## Computed electron–phonon coupling constant, formation energy and lattice parameter a for crystals of space group F-43m

This table holds electron–phonon coupling constant, formation energy and lattice parameter a for 6 crystals of space group F-43m, all calculated in the unnamed plane-wave code at the r2SCAN level.

```json
[
  {"crystal": "TiAlCuIr", "electron–phonon coupling λ": 0.8, "formation energy (eV/atom)": -0.725, "a (Å)": 6.0610},
  {"crystal": "TiNbRuMo", "electron–phonon coupling λ": 0.5, "formation energy (eV/atom)": -0.388, "a (Å)": 6.2924},
  {"crystal": "TiIrWMo", "electron–phonon coupling λ": 0.8, "formation energy (eV/atom)": -0.356, "a (Å)": 6.2447},
  {"crystal": "TiCu4Pt", "electron–phonon coupling λ": 0.1, "formation energy (eV/atom)": -0.305, "a (Å)": 6.7208},
  {"crystal": "AlCu2Ru", "electron–phonon coupling λ": 0.2, "formation energy (eV/atom)": -0.179, "a (Å)": 5.8559},
  {"crystal": "TaNbRuW", "electron–phonon coupling λ": 0.2, "formation energy (eV/atom)": -0.127, "a (Å)": 6.3649}
]
```

- The 3 crystals that contain ruthenium have a mean electron–phonon coupling constant of 0.3. The others average 0.6.
- In most pairs of crystals, the one with the larger electron–phonon coupling constant has the lower formation energy.
- The tendency does not hold for TaNbRuW and TiCu4Pt. Despite a larger electron–phonon coupling constant (0.2 against 0.1), TaNbRuW has a higher formation energy, −0.127 eV/atom against −0.305 eV/atom.